# Table of degree of spin polarisation near the Fermi level and density of states near the Fermi level for crystals that contain platinum

For 10 crystals that contain platinum I give here the degree of spin polarisation near the Fermi level and density of states near the Fermi level. The values come from my own calculations with PW91, run in SIESTA 5.4.2. Before these calculations I relaxed the crystal structures with a different method, PBEsol.

| crystal | structure | degree of spin polarisation (%) | DOS within 0.2 eV of the Fermi level (states/eV per atom) |
|---|---|---|---|
| Ni3Pt | Cmmm | 70.28 | 1.559 |
| CoNiPt | P3m1 | 70.16 | 1.141 |
| CoCuPt | P3m1 | 63.16 | 0.910 |
| Fe3Pt | Cu3Au type | 59.54 | 1.032 |
| Fe5Co3Pt2 | P4/mmm | 56.35 | 0.690 |
| Fe2NiPt | Pmmm | 48.77 | 0.601 |
| Fe2CoNi4Pt | Pmmm | 46.11 | 0.585 |
| AlCoPt | P3m1 | 33.85 | 0.884 |
| BaCoPtAs2 | I-4m2 | 9.07 | 0.681 |
| Mn2Ni5Pt | Cmmm | 5.46 | 0.898 |

- Where one crystal has a higher density of states near the Fermi level than another, its degree of spin polarisation near the Fermi level is usually higher too.
- Compare Mn2Ni5Pt and Fe2NiPt. Although the density of states near the Fermi level of Mn2Ni5Pt (0.898 states/eV per atom) is higher than that of Fe2NiPt (0.601 states/eV per atom), the degree of spin polarisation near the Fermi level of Mn2Ni5Pt (5.46 %) is lower than that of Fe2NiPt (48.77 %).
- Likewise, BaCoPtAs2 runs against the tendency when set beside Fe2CoNi4Pt: its density of states near the Fermi level is higher (0.681 states/eV per atom against 0.585 states/eV per atom), while its degree of spin polarisation near the Fermi level is lower (9.07 % against 46.11 %).